## Results for crystals of two elements: Fermi velocity and mean nearest-neighbour distance

The following 12 crystals of two elements are shown with Fermi velocity and mean nearest-neighbour distance. The calculations used PBE and were run in the unnamed plane-wave code.

| crystal | structure | mean Fermi velocity (×10⁵ m/s) | mean nearest-neighbour distance (Å) |
|---|---|---|---|
| InBi | R-3m | 10.71 | 3.484 |
| InSb | NiAs type | 8.43 | 3.087 |
| YCu | CsCl type | 5.82 | 3.016 |
| ZrRu | CsCl type | 6.00 | 2.832 |
| GeSn | Fmmm | 8.81 | 2.729 |
| TiV | Cmmm | 2.86 | 2.696 |
| CoPd | R-3m | 3.45 | 2.651 |
| AlCu | P4/mmm | 9.72 | 2.607 |
| NiRu | P4/mmm | 3.53 | 2.597 |
| TiRu | P4/nmm | 3.26 | 2.538 |
| FeCo | Imma | 3.87 | 2.484 |
| ZrH2 | fluorite | 2.56 | 2.082 |

Where the mean nearest-neighbour distance is larger, the Fermi velocity is mostly higher as well. An exception is YCu. It has a larger mean nearest-neighbour distance than AlCu (3.016 Å and 2.607 Å), yet a lower Fermi velocity (5.82 ×10⁵ m/s and 9.72 ×10⁵ m/s). The mean nearest-neighbour distance ranges from 2.082 Å for ZrH2 to 3.484 Å for InBi.